### Crystals that contain silicon and their computed net spin moment per atom and density of states near the Fermi level

The table below lists 8 crystals that contain silicon together with their net spin moment per atom and density of states near the Fermi level, all of which were calculated with LDA (VWN) in FLEUR MaX-R8.1. The structures used here were not relaxed with the same method but had been relaxed beforehand with PBEsol. These calculations cannot tell us whether each of the crystals can be made, and some of them have so far existed only on paper.

| crystal | net moment per atom (μB) | DOS within 0.2 eV of the Fermi level (states/eV per atom) |
|---|---|---|
| SmRuSi (P4/nmm) | 2.00 | 4.4 |
| V2FeSi (Heusler) | 0.43 | 1.3 |
| Mn3Si (Fm-3m) | 0.30 | 1.1 |
| Co3Pd2RuSi3 (Amm2) | 0.00 | 1.0 |
| Co3SiGe (Cmcm) | 0.17 | 0.8 |
| Co2Ni2SiGe (P3m1) | 0.00 | 0.8 |
| MnCoRuSi (F-43m) | 1.00 | 0.6 |
| GdRu2Si2 (I4/mmm) | 1.42 | 0.5 |

The net spin moment per atom does not appear to follow the density of states near the Fermi level in any clear way for these crystals. The two ends of the table in density of states near the Fermi level are SmRuSi, with 4.4 states/eV per atom, and GdRu2Si2, with 0.5 states/eV per atom, the former having the highest density of states near the Fermi level and the latter the lowest density of states near the Fermi level.